Elastic constant C11 and Young's modulus across a set of crystals of space group P3m1

For 15 crystals of space group P3m1 we list here the elastic constant C11 and Young's modulus, which were obtained from calculations with PBE, carried out in VASP. The column of mean atomic masses is derived from the formulae and does not depend on the calculations.

| crystal | C11 (GPa) | mean atomic mass (u) | Young's modulus (GPa) |
|---|---|---|---|
| Al2Ga4As3P3 | 135.09 | 54.2 | 109.1 |
| Ga2InSbP2 | 104.77 | 73.0 | 83.2 |
| SiC | 491.33 | 20.0 | 432.3 |
| Sc2AlInN4 | 226.13 | 36.0 | 148.0 |
| Hg4Te3Se | 52.61 | 158.0 | 33.2 |
| Ga5InAs3P3 | 126.51 | 65.1 | 102.7 |
| MgZnSeS | 83.37 | 50.2 | 57.2 |
| HgCdTe2 | 52.88 | 142.1 | 33.9 |
| MgHgS2 | 77.43 | 72.3 | 46.0 |
| InBSbP | 134.01 | 69.6 | 111.3 |
| SiGe | 155.56 | 50.4 | 133.2 |
| AlNiCu2 | 195.66 | 53.2 | 143.1 |
| Si3GeC4 | 460.06 | 25.6 | 407.9 |
| Mg2PI | 90.44 | 51.6 | 48.9 |
| ZnCd3Te4 | 55.53 | 114.1 | 38.2 |

The Young's modulus and the elastic constant C11 tend to go together: where the Young's modulus is higher, the elastic constant C11 is mostly higher as well. Compare MgZnSeS and Mg2PI. Although the Young's modulus of MgZnSeS is higher (57.2 GPa against 48.9 GPa), its elastic constant C11 (83.37 GPa) is lower than the 90.44 GPa of Mg2PI. Averaged over the 3 crystals that contain silicon, the Young's modulus comes to 324.5 GPa, compared with 79.6 GPa for the remainder.